A table of crystals of space group R3m that contain sulfur with their band gap, density and volume per atom

We calculated the band gap, density and volume per atom for 15 crystals of space group R3m that contain sulfur with LDA in CP2K 2026.2. The results are given in the table. We obtained the mean atomic mass from the formula of each crystal, not from the calculations.

```
crystal     band gap (eV)  density (g/cm³)  volume per atom (Å³)  mean atomic mass (u)
CaMnS2                0.7             2.71                24.357                    40
CaZnSeS               1.5             3.52                25.545                    54
CsKSI3Br3             0.3             4.56                33.394                    92
TiZnPbS4              0.0             5.01                21.253                    64
Zn2TeS                0.2             5.27                22.895                    73
CdSnS3                0.0             5.29                20.544                    65
Cd2TeS                0.0             5.55                28.761                    96
In2CS                 0.0             5.65                20.128                    68
Cd4HgSe2S3            0.0             5.84                25.735                    90
MnHgS2                0.0             5.95                22.320                    80
In2Te2S               0.0             6.48                26.510                   103
AlTlSeS               0.0             6.69                21.244                    86
Ni2TeS                0.0             7.09                16.227                    69
Hg2TeS                0.0             7.98                29.186                   140
Hg5Te4S               0.0             8.02                32.017                   155
```

- The largest volume per atom in the table belonged to CsKSI3Br3, at 33.394 Å³, while Ni2TeS had the smallest volume per atom, at 16.227 Å³.
- Crystals with a higher mean atomic mass mostly had a larger volume per atom as well, though the tendency was not strict.
- This did not hold for AlTlSeS and CaZnSeS. Although the mean atomic mass was higher for AlTlSeS (86 u) than for CaZnSeS (54 u), the volume per atom of AlTlSeS (21.244 Å³) was smaller than that of CaZnSeS (25.545 Å³).
- The series Zn2TeS 22.895 Å³, Cd2TeS 28.761 Å³, Hg2TeS 29.186 Å³ replaced a single element by the next one down its group, and each replacement raised the volume per atom.

Band gaps calculated with LDA are usually smaller than measured ones. Calculations with LDA usually underestimate volumes slightly, which leads to densities that are slightly too high.